# Crystals of space group Pm: formation energy and volume per atom

The table lists the formation energy and volume per atom of 10 crystals of space group Pm, calculated with r2SCAN in the unnamed plane-wave code.

```
crystal        formation energy (eV/atom)  volume per atom (Å³)
Al4Ga3In                           0.1367                  17.9
Ga7SbAs8                          −0.2940                  24.0
Co2NiPtSi4                        −0.5220                  12.5
HfTi2RuO8                         −2.8359                  11.0
TaNbP2O10                         −2.2470                  12.3
Ta3NiSi4                          −0.3397                  14.5
Ni2PdRuSi2Ge2                     −0.3973                  13.7
TaNbAs2O10                        −1.8836                  12.5
Ni2Ru2Si2GeSn                     −0.3332                  14.4
TaNbSb2O10                        −2.1640                  13.7
```

The formation energy is highest for Al4Ga3In, at 0.1367 eV/atom, and lowest for HfTi2RuO8, at −2.8359 eV/atom. Crystals with a higher formation energy mostly have a larger volume per atom as well. Co2NiPtSi4 and TaNbSb2O10 run counter to this tendency. The formation energy of Co2NiPtSi4 (−0.5220 eV/atom) exceeds that of TaNbSb2O10 (−2.1640 eV/atom), whereas the volume per atom of Co2NiPtSi4 (12.5 Å³) is smaller than that of TaNbSb2O10 (13.7 Å³). For the 4 entries that contain oxygen, the mean formation energy comes to −2.2826 eV/atom. The other entries average −0.2916 eV/atom. Down the group, the formation energy changes direction along the way: TaNbP2O10 −2.2470 eV/atom, TaNbAs2O10 −1.8836 eV/atom, TaNbSb2O10 −2.1640 eV/atom.